## Transverse speed of sound and elastic constant C11 of crystals of space group R3m

For 9 crystals of space group R3m, this entry gives transverse speed of sound and elastic constant C11 as obtained from GFN1-xTB calculations in tblite.

```json
[
  {"crystal": "MgGa4CdO8", "transverse speed of sound (km/s)": 2.41, "C11 (GPa)": 161},
  {"crystal": "In5As3P2", "transverse speed of sound (km/s)": 1.82, "C11 (GPa)": 86},
  {"crystal": "B5P4N", "transverse speed of sound (km/s)": 6.61, "C11 (GPa)": 345},
  {"crystal": "Al2GaIn4P7", "transverse speed of sound (km/s)": 2.69, "C11 (GPa)": 110},
  {"crystal": "AlGa4SbAs4", "transverse speed of sound (km/s)": 2.26, "C11 (GPa)": 94},
  {"crystal": "Al5P4N", "transverse speed of sound (km/s)": 3.91, "C11 (GPa)": 125},
  {"crystal": "Al4GaAs5", "transverse speed of sound (km/s)": 2.61, "C11 (GPa)": 109},
  {"crystal": "Ga4InAs5", "transverse speed of sound (km/s)": 2.24, "C11 (GPa)": 96},
  {"crystal": "AlIn4P5", "transverse speed of sound (km/s)": 2.52, "C11 (GPa)": 106}
]
```

In most cases, a crystal whose transverse speed of sound is higher also has a higher elastic constant C11. Al2GaIn4P7 runs against this tendency: its transverse speed of sound of 2.69 km/s is higher than that of MgGa4CdO8 (2.41 km/s), yet its elastic constant C11, 110 GPa, is lower than the 161 GPa of MgGa4CdO8.

Whether each of these crystals can actually be made is not shown by such calculations. Some of them exist only on paper.